### Elastic constant C12 and Young's modulus of crystals of four elements

Calculated values of elastic constant C12 and Young's modulus are reported here for 11 crystals of four elements. They were obtained with VASP 6.6.1 at the PBE level.

```
crystal,structure,C12 (GPa),Young's modulus (GPa)
AlIn2AsP2,P3m1,39,84.56
LiPdClO6,P312,97,72.77
Al3GaIn2Sb6,P3m1,30,60.74
BaSrTi2O6,Fm-3m,101,265.46
Cs2CdHgF6,Fm-3m,37,49.63
Mg2Zn3CdO6,P3m1,108,169.87
SrTi2PbO6,P4mm,71,107.94
Cs2RbGaF6,Fm-3m,17,36.39
CuSbSO,R3m,118,55.90
Sr2TiPbO6,P4mm,71,107.48
Rb2LiFeF6,P-3m1,16,16.73
```

On the whole, the elastic constant C12 tends to be higher where the Young's modulus is higher. SrTi2PbO6 and CuSbSO provide a counterexample. The Young's modulus of SrTi2PbO6 is higher (107.94 GPa against 55.90 GPa), but the elastic constant C12 of SrTi2PbO6 is lower (71 GPa against 118 GPa). The mean elastic constant C12 is 94 GPa for the 6 crystals that contain oxygen and 28 GPa for those that do not. The elastic constant C12 ranges from 16 GPa for Rb2LiFeF6 to 118 GPa for CuSbSO.